### Calculated maximum atomic spin moment, change in volume per atom and distance to the site's neighbours of point defects in crystals that contain gallium

We calculated the maximum atomic spin moment, change in volume per atom and distance to the site's neighbours of 6 point defects in crystals that contain gallium with PBEsol, running the unnamed code, and the values are set out in the table below.

\begin{tabular}{lrrrrr}
\hline
crystal & crystal structure & defect & max. spin moment of an atom (μB) & change in volume (\%) & mean distance to neighbours (Å) \\
\hline
GaInO3 & R3c & 25\% Zn & 0.147 & 1.27 & 2.09 \\
GaN & zinc blende & Se-doped, cell of 32 atoms & 0.332 & 2.35 & 2.19 \\
MnGa4 & Im-3m & Cu-doped, cell of 30 atoms & 0.853 & -0.70 & 2.46 \\
AlGaFe3 & R-3m & 16.7\% Cd & 1.923 & 1.02 & 2.71 \\
GaInN2 & P-4m2 & 25\% Eu, −0.5\% biaxial strain in the (001) plane & 5.947 & 2.45 & 2.22 \\
GdMgGa & P-62m & 16.7\% Si & 6.994 & -0.95 & 2.98 \\
\hline
\end{tabular}

Among the crystals of the table, GdMgGa with 16.7% Si had the largest maximum atomic spin moment, at 6.994 μB, and GaInO3 with 25% Zn the smallest, at 0.147 μB. The maximum atomic spin moment and the distance to the site's neighbours went largely together: a larger maximum atomic spin moment usually came with a larger distance to the site's neighbours. This did not hold for GaInN2 with 25% Eu and Cu-doped MnGa4. The maximum atomic spin moment of GaInN2 with 25% Eu was larger (5.947 μB against 0.853 μB), while its distance to the site's neighbours was smaller (2.22 Å against 2.46 Å).